The table lists 12 films with (11-20) faces that contain nitrogen. For each crystal it gives the work function and density of states near the Fermi level. All values were calculated with LDA in SIESTA 5.4.2. The geometry of each crystal was first relaxed with PBEsol.

```
crystal,crystal structure,film,work function (eV),DOS within 0.2 eV of the Fermi level (states/eV per atom)
ZrHfN2(11-20),P-6m2,9.4 Å,3.437,0.5
TaNbN2(11-20),P-6m2,7.4 Å,3.928,0.5
HfMoCN(11-20),P3m1,8.9 Å,3.903,0.6
ZrMoN2(11-20),P-6m2,5.9 Å,3.517,0.7
WN(11-20),WC type,7.1 Å,4.560,0.6
Sr2N(11-20),R-3m,9.5 Å,1.038,0.3
Zr2Hf2CN3(11-20),P-3m1,6.3 Å,3.212,0.6
Ta2CN(11-20),P3m1,9.7 Å,4.100,0.5
HfTaN2(11-20),P-6m2,6.0 Å,3.816,0.4
TiMoN2(11-20),P-6m2,8.5 Å,4.012,0.5
HfWCN(11-20),P3m1,8.9 Å,3.982,0.6
InBSbN(11-20),R3m,7.2 Å,4.588,0.2
```

Knowing the work function does not help to predict the density of states near the Fermi level for these crystals. The work function hardly differs between WN(11-20) and InBSbN(11-20). It is 4.560 eV and 4.588 eV. The density of states near the Fermi level is clearly different, at 0.6 states/eV per atom and 0.2 states/eV per atom.